**Films with (11-20) faces, surface energy, net spin moment per atom and density of states near the Fermi level**

We calculated surface energy, net spin moment per atom and density of states near the Fermi level for 8 films with (11-20) faces with PBEsol, running SIESTA. The values follow.

<table>
<tr><th>crystal</th><th>crystal structure</th><th>film</th><th>surface energy (J/m²)</th><th>net moment per atom (μB)</th><th>DOS within 0.2 eV of the Fermi level (states/eV per atom)</th></tr>
<tr><td>Ni(11-20)</td><td>hcp</td><td>4.9 Å</td><td>3.20</td><td>0.71</td><td>1.974</td></tr>
<tr><td>Co2RhRu2(11-20)</td><td>R3m</td><td>5.2 Å</td><td>3.11</td><td>0.65</td><td>1.568</td></tr>
<tr><td>NbMnAs2(11-20)</td><td>P-3m1</td><td>6.8 Å</td><td>1.53</td><td>0.94</td><td>0.775</td></tr>
<tr><td>Mn2TeSe(11-20)</td><td>R3m</td><td>6.3 Å</td><td>0.48</td><td>2.33</td><td>0.573</td></tr>
<tr><td>CoPdO2(11-20)</td><td>R-3m</td><td>8.4 Å</td><td>1.78</td><td>0.13</td><td>0.563</td></tr>
<tr><td>FePdSi4(11-20)</td><td>R-3m</td><td>3.8 Å</td><td>1.64</td><td>0.13</td><td>0.518</td></tr>
<tr><td>CrCuSe2(11-20)</td><td>R3m</td><td>5.5 Å</td><td>0.65</td><td>0.75</td><td>0.433</td></tr>
<tr><td>CrSb(11-20)</td><td>NiAs type</td><td>3.9 Å</td><td>1.01</td><td>1.50</td><td>0.426</td></tr>
</table>

Net spin moment per atom and surface energy tend to move in opposite directions in this table. An exception is Ni(11-20). Its net spin moment per atom, 0.71 μB, is larger than that of FePdSi4(11-20), 0.13 μB, but its surface energy, 3.20 J/m², is higher than the 1.64 J/m² of FePdSi4(11-20).